Band gaps across crystals of space group Pnma

For 11 crystals of space group Pnma, the table gives the band gaps as r2SCAN+D3(BJ) calculations in VASP 6.6.1 yield them. We take the geometries from an earlier relaxation with PBE+D3(BJ). The calculations play no part in the mean atomic mass, which the formula already gives.

| crystal | mean atomic mass (u) | band gap (eV) |
|---|---|---|
| P2Te3 | 88.95 | 0.19 |
| Sb2Te3 | 125.26 | 0.45 |
| Sb2SeS2 | 77.32 | 1.13 |
| Sb2S3 | 67.94 | 1.34 |
| HgO | 108.29 | 1.37 |
| Bi2S3 | 102.83 | 1.46 |
| SbSeI | 109.21 | 1.59 |
| SbSI | 93.57 | 1.84 |
| SbSBr | 77.91 | 1.91 |
| BiSBr | 106.98 | 2.23 |
| AlHO2 | 15.00 | 6.67 |

Of all entries, AlHO2 shows the largest band gap (6.67 eV), while P2Te3 shows the smallest (0.19 eV). In this set, the band gap does not follow the mean atomic mass in any recognizable way.